### Table of band gap and effective hole mass for crystals that contain tantalum

Calculations with rSCAN in Quantum ESPRESSO 7.5 gave the band gap and effective hole mass of 6 crystals that contain tantalum, which are collected in the table below. The structures used here had previously been relaxed with r2SCAN.

```
crystal                band gap (eV)  hole mass (mₑ)
Na2TaNbS6 (R3)                  1.17             1.0
TaNb2VO10 (Pm)                  1.29             2.1
KTaO3 (R-3)                     4.62             2.2
Ba3SrTa2O9 (P6_3/mmc)           4.17             2.6
Ba3CaTa2O9 (P6_3/mmc)           3.91             2.8
KNaTa2O6 (R3)                   4.63             4.1
```

The effective hole mass ranged from 1.0 mₑ for Na2TaNbS6 to 4.1 mₑ for KNaTa2O6. A larger band gap was usually found in the crystals whose effective hole mass was larger. Compared with KTaO3, Ba3CaTa2O9 had a larger effective hole mass, 2.8 mₑ against 2.2 mₑ, and yet a smaller band gap, 3.91 eV against 4.62 eV, contrary to the tendency.

The calculations said nothing about whether all of these crystals could be made. Several of them had only been proposed on paper.